For 10 point defects in crystals that contain nitrogen, the following table gives the substitution energy, distance to the site's neighbours and change in volume per atom. All values were calculated with MACE-MPA-0, using MACE.

```
crystal     crystal structure                      defect  substitution energy (eV)  mean distance to neighbours (Å)  change in volume (%)
Sc3GeN2              P6_3/mmc  As-doped, cell of 36 atoms                       3.0                           2.5409                   3.7
TaNbN                  P4/nmm   O-doped, cell of 24 atoms                      −1.0                           2.2885                   0.3
AlGa2N3                  Immm  Ti-doped, cell of 30 atoms                      −2.9                           2.1120                   0.6
YSc3InN5                  R3m   O-doped, cell of 30 atoms                      −3.0                           2.3528                  −0.3
Hf4CN3                  Pm-3m   S-doped, cell of 32 atoms                       2.4                           2.4192                   2.5
Hf2TiN3                  Immm  Cl-doped, cell of 30 atoms                       4.4                           2.4416                   2.7
Ti4Al2CN                P-3m1  Ga-doped, cell of 32 atoms                      −0.2                           2.9328                  −0.2
AlGa2In3N6                 Cm  Si-doped, cell of 36 atoms                      −1.3                           1.8089                  −1.3
HfN               zinc blende   B-doped, cell of 32 atoms                       2.9                           2.2181                   2.2
GaInAsN                   R3m   O-doped, cell of 28 atoms                      −2.8                           1.9503                   1.0
```

Of all the crystals listed, Cl-doped Hf2TiN3 has the highest substitution energy (4.4 eV) and O-doped YSc3InN5 the lowest (−3.0 eV). There is a tendency for substitution energy and change in volume per atom to go together: a higher substitution energy generally comes with a larger change in volume per atom.

Not every pair fits, however. For Ga-doped Ti4Al2CN and O-doped GaInAsN the substitution energy is −0.2 eV and −2.8 eV, and the change in volume per atom is −0.2 % and 1.0 %, so the higher substitution energy here goes with the smaller change in volume per atom. If we separate the 3 crystals that contain hafnium from the rest, we find a mean substitution energy of 3.2 eV for them and of −1.2 eV for the others.

Each defect is taken to be neutral, and its energy is calculated for atoms exchanged with the pure elements.